Calculations with PBE+U in VASP gave the formation energy, maximum atomic spin moment and band gap on the k-point mesh shown here. The set covers 11 crystals that contain strontium. Gaps under 0.1 eV are given as zero.

```
crystal,formation energy (eV/atom),max. spin moment of an atom (μB),gap on the k-point mesh (eV)
Sr3MnSb2O9 (P6_3/mmc),-2.517,4.56,1.26
Sr2FeSb2O6 (I4/mmm),-2.025,4.16,0.00
SrMnZnF7 (C2),-3.133,3.83,1.52
Sr3LaMn2O8 (Amm2),-2.900,3.59,0.00
Ba2Sr2Mn3O10 (I4/mmm),-2.518,3.38,0.00
Ba5SrMn6O18 (P-6m2),-2.493,3.02,1.70
SrCr2TlF11 (I4/m),-2.846,2.93,1.83
Sr2CoO3F (P4/nmm),-2.740,2.86,1.38
SrV4O8 (C2/m),-2.635,1.86,0.87
SrNiGe2O6 (C2/c),-2.271,1.81,2.90
Sr4V2NiO10 (I4/mmm),-2.697,1.59,0.00
```

In this set, the band gap on the k-point mesh does not follow the maximum atomic spin moment. Top of the range in maximum atomic spin moment: Sr3MnSb2O9, 4.56 μB. Bottom: Sr4V2NiO10, 1.59 μB. Group 1: the 5 crystals that contain manganese, mean maximum atomic spin moment 3.68 μB. Group 2: all others, mean maximum atomic spin moment 2.54 μB.

Some of these crystals exist only on paper. Whether all of them can be made is not shown by calculations like these.